The table lists the work function, density of states near the Fermi level, mean nearest-neighbour distance and surface energy of 18 films with (001) faces. The values were calculated with r2SCAN in VASP 6.6.1.

| crystal | crystal structure | film | work function (eV) | DOS within 0.2 eV of the Fermi level (states/eV per atom) | mean nearest-neighbour distance (Å) | surface energy (J/m²) |
|---|---|---|---|---|---|---|
| TiRuO4(001) | P2_1/c | 4.9 Å | 5.813 | 0.33 | 1.8495 | 1.350 |
| Ti4VN5(001) | Immm | 7.4 Å | 2.956 | 0.67 | 2.0135 | 3.045 |
| VC(001) | rock salt | 22.6 Å | 4.261 | 0.55 | 2.0365 | 1.332 |
| Sr2VO4(001) | I4/mmm | 18.9 Å | 1.959 | 0.32 | 2.1099 | 0.723 |
| ZrTi2N3(001) | Immm | 18.4 Å | 3.222 | 0.41 | 2.1182 | 3.048 |
| CuS2(001) | Pa-3 | 11.4 Å | 5.299 | 0.50 | 2.1489 | 0.296 |
| ZrN(001) | rock salt | 15.9 Å | 2.125 | 0.34 | 2.2600 | 1.574 |
| NiAs2(001) | Pnnm | 7.1 Å | 4.998 | 0.53 | 2.2705 | 1.157 |
| ZrC(001) | rock salt | 9.3 Å | 3.878 | 0.14 | 2.2995 | 1.734 |
| Cu5Pt(001) | P2/m | 18.7 Å | 4.862 | 0.34 | 2.5239 | 1.693 |
| TiGe2(001) | Fddd | 8.7 Å | 4.165 | 0.82 | 2.6121 | 1.660 |
| HfGe2(001) | Cmcm | 7.5 Å | 4.288 | 0.38 | 2.6151 | 1.208 |
| RhTe2(001) | Pa-3 | 6.4 Å | 4.656 | 0.89 | 2.6313 | 0.520 |
| Rh(001) | fcc | 17.0 Å | 5.113 | 1.36 | 2.6617 | 2.600 |
| MgZn2(001) | C2/c | 4.8 Å | 3.946 | 0.42 | 2.7386 | 0.586 |
| Al(001) | fcc | 22.1 Å | 4.359 | 0.35 | 2.8112 | 1.149 |
| ThSb(001) | rock salt | 18.9 Å | 3.404 | 0.75 | 3.1395 | 0.649 |
| La(001) | fcc | 15.4 Å | 2.695 | 1.67 | 3.6132 | 0.734 |

TiRuO4(001) has the largest work function in the table (5.813 eV). The smallest belongs to Sr2VO4(001) (1.959 eV). No clear link between the surface energy and the work function appears in these data.

The 3 crystals that contain nitrogen have a mean work function of 2.768 eV. The others have a mean of 4.246 eV. The surface energy is almost equal for TiRuO4(001) (1.350 J/m²) and VC(001) (1.332 J/m²). The work function is not: 5.813 eV against 4.261 eV.